## Films with (001) faces that contain bromine: calculated ionisation energy and minimum direct gap

In the table, calculated values of the ionisation energy and minimum direct gap are given for 6 films with (001) faces that contain bromine. The calculations were performed with VASP at the r2SCAN level. Structural relaxation had been performed with PBEsol before the calculations reported here.

```
crystal         crystal structure                               film  ionisation energy (eV)  minimum direct gap (eV)
LiBr(001)                       –            14 Å, Li at the surface                     6.9                    5.867
NaBr(001)               rock salt                             14.8 Å                     6.7                    5.091
CsBr(001)               rock salt                              7.2 Å                     5.9                    5.054
Rb2CaH3Br(001)                  –            15 Å, Br at the surface                     6.1                    4.339
Li3Ag2Br5(001)                  –            14 Å, Ag at the surface                     5.0                    3.602
SiGe2Br(001)                    –  10 Å, H-capped, Br at the surface                     5.6                    1.005
```

The ionisation energy ranges from 5.0 eV for Li3Ag2Br5(001) to 6.9 eV for LiBr(001). A tendency is observed for the minimum direct gap to be larger where the ionisation energy is higher. Rb2CaH3Br(001) goes against this: its ionisation energy is higher than that of CsBr(001) (6.1 eV against 5.9 eV), yet its minimum direct gap is smaller (4.339 eV against 5.054 eV).